# Volume per atom and Fermi velocity in crystals of space group R-3m

For 8 crystals of space group R-3m, we calculated the volume per atom and Fermi velocity with LDA, using CP2K 2026.2. The results are collected in the table that follows.

| crystal | volume per atom (Å³) | mean Fermi velocity (×10⁵ m/s) |
|---|---|---|
| MgAl | 18.85 | 12.92 |
| ZnCu | 12.06 | 11.81 |
| Ga2PN | 12.67 | 8.81 |
| ZrTiN2 | 10.32 | 7.00 |
| Al3Ni | 13.62 | 6.92 |
| AlNi | 11.65 | 6.56 |
| V2CO | 8.77 | 4.43 |
| ZrCl | 21.12 | 2.51 |

The volume per atom does not appear to follow the Fermi velocity in any clear way for this set of crystals. No crystal here exceeds ZrCl in volume per atom, which reaches 21.12 Å³, and none falls below V2CO, at 8.77 Å³.